**Results for films that contain arsenic: band gap, ionisation energy and electron affinity**

The table below lists the band gap, ionisation energy and electron affinity of 16 films that contain arsenic, as calculated with HSE03 in VASP. The crystal structures used here had previously been relaxed with PBEsol.

| crystal | crystal structure | film | band gap (eV) | ionisation energy (eV) | electron affinity (eV) |
|---|---|---|---|---|---|
| Al2AsP(11-20) | R3m | 3.9 Å | 2.615 | 6.20 | 3.585 |
| Al5As3P2(010) | Cm | 7.9 Å | 1.729 | 5.89 | 4.163 |
| AlAs(10-10) | wurtzite | 17.4 Å | 2.030 | 5.67 | 3.642 |
| Al6SbAs2P3(100) | C2 | 18.0 Å | 1.249 | 5.62 | 4.368 |
| Al2GaSb2As(100) | Imm2 | 4.2 Å | 1.993 | 5.53 | 3.539 |
| Be3Si3AsP5(11-20) | – | 11 Å, As at the surface | 0.651 | 5.51 | 4.855 |
| Ga3As2P(100) | Imm2 | 5.9 Å | 0.664 | 5.42 | 4.752 |
| In3As2N(100) | Imm2 | 6.0 Å | 1.181 | 5.38 | 4.200 |
| In3AsP2(11-20) | P3m1 | 10.5 Å | 1.408 | 5.38 | 3.968 |
| AlIn2Sb2As(11-20) | P3m1 | 4.4 Å | 1.821 | 5.32 | 3.498 |
| Al4Sb3As(010) | Cm | 8.6 Å | 1.209 | 5.30 | 4.088 |
| GaBAs2(11-20) | R3m | 7.4 Å | 1.093 | 5.27 | 4.173 |
| GaAs(110) | zinc blende | 10.0 Å | 1.174 | 5.23 | 4.051 |
| AlGaInAs3(10-10) | – | 7 Å, As at the surface | 1.440 | 5.18 | 3.744 |
| GaIn2As3(100) | I-4m2 | 8.4 Å | 1.385 | 5.15 | 3.765 |
| Ti2Rh2AsP(110) | – | 8 Å, P at the surface | 0.395 | 4.10 | 3.705 |

The largest band gap in the table belongs to Al2AsP(11-20) (2.615 eV). The smallest belongs to Ti2Rh2AsP(110) (0.395 eV). As a rule, though not without exceptions, the crystals with the larger electron affinity are those with the smaller band gap. One exception is Al6SbAs2P3(100), compared with Ti2Rh2AsP(110). Although the electron affinity of Al6SbAs2P3(100) is larger (4.368 eV against 3.705 eV), its band gap (1.249 eV) is larger than that of Ti2Rh2AsP(110) (0.395 eV). Despite closely similar values of electron affinity (3.744 eV for AlGaInAs3(10-10), 3.705 eV for Ti2Rh2AsP(110)), the band gap is 1.440 eV for AlGaInAs3(10-10) and 0.395 eV for Ti2Rh2AsP(110).